Crystals of space group Amm2, calculated formation energy, volume per atom and maximum zone-centre phonon frequency without LO shift

This table holds calculated formation energy, volume per atom and maximum zone-centre phonon frequency without LO shift for 7 crystals of space group Amm2. The calculations used PET-OMat-S and were run in UPET. The mean atomic mass is not a calculated result. It follows from the formula.

| crystal | mean atomic mass (u) | formation energy (eV/atom) | volume per atom (Å³) | max. phonon at Γ, no LO shift (cm⁻¹) |
|---|---|---|---|---|
| HfNbSi4 | 63.96 | -0.483 | 15.7 | 427 |
| In3Cu3Ag4 | 96.66 | 0.096 | 18.0 | 174 |
| Ti3Ga2Cu3B | 53.83 | -0.163 | 13.8 | 495 |
| W2Si3Ge | 87.43 | -0.205 | 14.1 | 402 |
| Nb3V2N5 | 45.06 | -1.117 | 10.2 | 614 |
| TaNb4P5 | 70.74 | -0.979 | 16.2 | 379 |
| CoPdSi | 64.48 | -0.430 | 13.1 | 426 |

Nb3V2N5 has the highest maximum zone-centre phonon frequency without LO shift in the table, at 614 cm⁻¹. In3Cu3Ag4 has the lowest, at 174 cm⁻¹. Crystals with a higher mean atomic mass mostly have a lower maximum zone-centre phonon frequency without LO shift. The tendency does not hold for W2Si3Ge and TaNb4P5. Here W2Si3Ge has the higher mean atomic mass, 87.43 u against 70.74 u, but a higher maximum zone-centre phonon frequency without LO shift, 402 cm⁻¹ against 379 cm⁻¹.